Data set: crystals of space group I-4 that contain nitrogen and their lattice parameter c, band gap, density and volume per atom

The lattice parameter c, band gap, density and volume per atom of 10 crystals of space group I-4 that contain nitrogen are given below. These values come from calculations with PBE in GPAW 26.7.0.

| crystal | c (Å) | band gap (eV) | density (g/cm³) | volume per atom (Å³) |
|---|---|---|---|---|
| MgSi2GeN4 | 7.93 | 0.0 | 3.71 | 11.69 |
| SiC5N8 | 5.45 | 0.9 | 3.15 | 7.54 |
| Ge5SnN8 | 7.05 | 1.1 | 5.73 | 12.30 |
| HfGe5N8 | 7.01 | 1.2 | 6.24 | 12.43 |
| SiGe4SnN8 | 6.97 | 1.4 | 5.43 | 12.00 |
| Si4GePbN8 | 6.92 | 1.7 | 5.31 | 11.26 |
| Hf5SiN8 | 6.66 | 1.8 | 9.28 | 13.20 |
| ZrSi4GeN8 | 6.68 | 2.2 | 4.17 | 11.04 |
| HfSi4GeN8 | 6.70 | 2.3 | 5.11 | 11.03 |
| Mg2SiGeN4 | 8.38 | 3.2 | 3.71 | 11.48 |

The largest band gap in the table belongs to Mg2SiGeN4, at 3.2 eV. The smallest belongs to MgSi2GeN4, at 0.0 eV. We look for a trend between the volume per atom and the band gap. This table shows none. Two crystals can match in the volume per atom and still differ in the band gap. For MgSi2GeN4 and Mg2SiGeN4 the volumes per atom are 11.69 Å³ and 11.48 Å³. The band gaps are 0.0 eV and 3.2 eV. Keep in mind that PBE tends to give band gaps below the measured values.